Computed longitudinal speed of sound and mean nearest-neighbour distance across crystals of space group Cmmm

The values below are longitudinal speed of sound and mean nearest-neighbour distance of 13 crystals of space group Cmmm, computed with SevenNet-l3i5 as implemented in SevenNet.

```
crystal      longitudinal speed of sound (km/s)  mean nearest-neighbour distance (Å)
SnSiO4                                     8.11                                 1.85
TaIrO4                                     6.00                                 2.01
Mn2GaB2                                    7.23                                 2.02
ZnCd3F8                                    4.71                                 2.15
AlCoCu2                                    5.70                                 2.51
Al6CoNi3Ru2                                6.37                                 2.52
AlCu2Ir                                    4.96                                 2.53
Mn3Zn4Ni                                   4.88                                 2.61
ThLaPt4Si4                                 4.14                                 2.61
Ge4TeSe3                                   4.14                                 2.85
Sn4TeSe3                                   3.51                                 3.04
Pb4TeSe3                                   3.00                                 3.12
CsRb3K2Br6                                 2.46                                 3.56
```

Crystals with a higher longitudinal speed of sound mostly have a smaller mean nearest-neighbour distance, though not without exception. Al6CoNi3Ru2 has a higher longitudinal speed of sound than ZnCd3F8 (6.37 km/s against 4.71 km/s), yet its mean nearest-neighbour distance is larger: 2.52 Å against 2.15 Å. The highest longitudinal speed of sound in the table belongs to SnSiO4 (8.11 km/s), the lowest to CsRb3K2Br6 (2.46 km/s). A mean longitudinal speed of sound of 3.55 km/s holds for the 3 crystals that contain selenium, and a mean of 5.46 km/s for all others.